### Comparing electron affinity, ionisation energy and band gap in films with (110) faces

Here we look at 15 films with (110) faces. For each one, the table gives the electron affinity, ionisation energy and band gap, calculated with HSE06@PBE using GPAW. The atomic positions and cell shapes come from an earlier relaxation with r2SCAN.

| crystal | crystal structure | film | electron affinity (eV) | ionisation energy (eV) | band gap (eV) |
|---|---|---|---|---|---|
| ZnSiP2(110) | I-42d | 3.8 Å | 4.04 | 6.34 | 2.295 |
| BeS(110) | zinc blende | 5.2 Å | 3.88 | 7.21 | 3.328 |
| Cs2PtBr6(110) | Fm-3m | 11.3 Å | 4.74 | 7.13 | 2.389 |
| CdSnP2(110) | I-42d | 6.3 Å | 4.57 | 5.70 | 1.138 |
| Rb2ICl(110) | P4/mmm | 8.8 Å | 1.45 | 5.90 | 4.446 |
| SnC(110) | zinc blende | 10.8 Å, H-capped | 2.49 | 4.89 | 2.403 |
| LiF(110) | rock salt | 12.9 Å | 0.91 | 8.96 | 8.046 |
| Ba2YNbO6(110) | Fm-3m | 5.9 Å | 2.47 | 6.16 | 3.683 |
| Si3Ge(110) | Cmcm | 12.7 Å, H-capped | 3.46 | 4.96 | 1.499 |
| CdS(110) | zinc blende | 10.3 Å | 4.19 | 6.61 | 2.423 |
| BN(110) | zinc blende | 15.3 Å | 3.58 | 7.58 | 4.005 |
| GaAs(110) | zinc blende | 6.0 Å | 4.52 | 5.39 | 0.876 |
| SrMgSe2(110) | P4/mmm | 14.8 Å | 3.18 | 5.03 | 1.844 |
| ZnO(110) | zinc blende | 8.1 Å | 4.51 | 7.39 | 2.880 |
| AlSb(110) | zinc blende | 13.2 Å | 3.86 | 5.15 | 1.291 |

There is a tendency in the table: where the ionisation energy is higher, the band gap is usually larger as well. It is a tendency, not a strict law, so some crystals may not follow it. CdSnP2(110) does not follow this pattern. Its ionisation energy of 5.70 eV is higher than the 4.89 eV of SnC(110), yet its band gap, 1.138 eV, is smaller than that of SnC(110) (2.403 eV). Of all the crystals in the table, LiF(110) has the largest band gap, at 8.046 eV, and GaAs(110) has the smallest band gap, at 0.876 eV.